### Crystals with the rock-salt structure, minimum direct gaps

Here are 16 crystals with the rock-salt structure. Their minimum direct gaps were calculated with G0W0@PBEsol in VASP 6.6.1. Geometries come from an earlier relaxation with PBEsol. Mean atomic masses are from the formulas, not from the runs.

```
crystal  mean atomic mass (u)  minimum direct gap (eV)
GeTe                    100.1                    0.146
PbS                     119.6                    0.617
BaTe                    132.5                    2.815
BaO                      76.7                    3.220
ZnO                      40.7                    3.517
SrTe                    107.6                    3.534
CaSe                     59.5                    4.569
NaI                      74.9                    5.720
CsI                     129.9                    6.125
KI                       83.0                    6.139
LiI                      66.9                    6.180
CsF                      76.0                    8.623
RbF                      52.2                    9.164
KF                       29.0                    9.879
NaF                      21.0                   10.649
LiF                      13.0                   13.495
```

LiF tops the table in minimum direct gap with 13.495 eV, while GeTe sits at the bottom with 0.146 eV. Where the minimum direct gap is larger, the mean atomic mass is mostly lower.

Compare CsI and BaO: the minimum direct gap of CsI is larger (6.125 eV against 3.220 eV), while its mean atomic mass is higher (129.9 u against 76.7 u). KI is likewise an exception. Compared with ZnO, it has the larger minimum direct gap (6.139 eV against 3.517 eV), while its mean atomic mass (83.0 u) is higher than that of ZnO (40.7 u). Going down the group (LiI 6.180 eV, NaI 5.720 eV, KI 6.139 eV), the minimum direct gap does not change in one direction.